**Summary: electron affinity and minimum direct gap of films that contain selenium**

Using CP2K 2026.2 with PBE, I calculated the electron affinity and minimum direct gap of 9 films that contain selenium, and these are the values. Before these calculations, the structures were relaxed with LDA.

```
crystal             crystal structure    film  electron affinity (eV)  minimum direct gap (eV)
LiSbSe2(010)                       Cm   5.6 Å                   4.565                    0.234
TlSe(101)                      I4/mcm   5.2 Å                   3.813                    0.854
Sc2SeS2(100)                    I-4m2   3.8 Å                   4.479                    1.470
Cd3Te2Se(11-20)                  P3m1   6.7 Å                   3.555                    1.682
ZnSe(110)                 zinc blende   9.8 Å                   3.603                    1.941
Bi2SeO2(101)                   I4/mmm   3.7 Å                   3.286                    2.055
Zn3Cd2Se2S3(11-20)                R3m   5.9 Å                   3.723                    2.188
K2Se(111)                antifluorite  12.9 Å                   1.210                    2.248
Mg2SeS(11-20)                     R3m  10.1 Å                   3.461                    2.937
```

Of all entries, Mg2SeS(11-20) shows the largest minimum direct gap, at 2.937 eV, while the smallest minimum direct gap belongs to LiSbSe2(010), at 0.234 eV. Most crystals with a larger electron affinity have a smaller minimum direct gap. Compared with Cd3Te2Se(11-20), Zn3Cd2Se2S3(11-20) has a larger electron affinity (3.723 eV against 3.555 eV) and still a minimum direct gap that is larger (2.188 eV against 1.682 eV). Split by whether they contain sulfur, the crystals give mean minimum direct gaps of 2.198 eV (the 3 that do) and 1.502 eV (the rest). LiSbSe2(010) and Sc2SeS2(100) are almost equal in electron affinity, at 4.565 eV and 4.479 eV. Their minimum direct gaps, 0.234 eV and 1.470 eV, are clearly apart.